# Computed formation energy, band gap, density and mean nearest-neighbour distance of selected crystals of space group R-3m that contain fluorine

The formation energy, band gap, density and mean nearest-neighbour distance of 10 crystals of space group R-3m that contain fluorine are given in the table below. None of these values is measured: each was calculated with PBEsol in GPAW 26.7.0.

| crystal | formation energy (eV/atom) | band gap (eV) | density (g/cm³) | mean nearest-neighbour distance (Å) |
|---|---|---|---|---|
| NaClF2 | -1.524 | 2.8 | 2.557 | 1.9624 |
| ZrCdF6 | -2.661 | 4.4 | 6.716 | 2.1858 |
| BaZnF4 | -2.878 | 3.7 | 5.205 | 2.2198 |
| NaYF4 | -3.670 | 6.8 | 3.803 | 2.2432 |
| RbIF2 | -1.877 | 2.5 | 4.262 | 2.2758 |
| BaZnCl2F2 | -2.059 | 3.2 | 3.752 | 2.2947 |
| Cd2NF | -0.437 | 0.0 | 7.582 | 2.3632 |
| KNaF2 | -2.673 | 6.1 | 2.707 | 2.4386 |
| SnPbF4 | -2.244 | 3.2 | 6.699 | 2.5107 |
| CsNaF2 | -2.574 | 5.6 | 4.273 | 2.5729 |

The data suggest that the formation energy tends to decrease as the band gap increases, even if not every crystal follows this. CsNaF2 and BaZnF4 are a case where the tendency fails, since CsNaF2 has the larger band gap (5.6 eV compared with 3.7 eV) but a formation energy that is higher (-2.574 eV/atom compared with -2.878 eV/atom). NaYF4 comes out with the largest band gap in the table, 6.8 eV, whilst Cd2NF has the smallest band gap, 0.0 eV.